This table covers 10 crystals that contain iodine. Listed are elastic constant C13, band gap and Young's modulus, calculated at the PBE+D3(BJ) level with GPAW.

```
crystal	structure	C13 (GPa)	band gap (eV)	Young's modulus (GPa)
BiSbI6	R3	6	2.1	17.6
AsI3	R-3	6	2.0	23.3
PI3	R-3	1	1.9	19.1
SbI3	P-31m	5	1.7	16.7
CdHgI4	P-4m2	11	1.5	14.6
CdHgI2Br2	P-4m2	12	1.3	13.3
HgIBr	P-4m2	12	0.9	13.2
SnPbI6	R3	8	0.6	14.4
MgCdPI	P3m1	8	0.5	19.4
Be2SbI	P3m1	1	0.3	52.5
```

Young's modulus and elastic constant C13 tend to move in opposite directions: where Young's modulus is higher, elastic constant C13 is usually lower. An exception: MgCdPI has a Young's modulus of 19.4 GPa against 16.7 GPa for SbI3, so the higher value, but an elastic constant C13 of 8 GPa against 5 GPa, which is higher.

Measured band gaps are usually larger than those calculated with PBE+D3(BJ).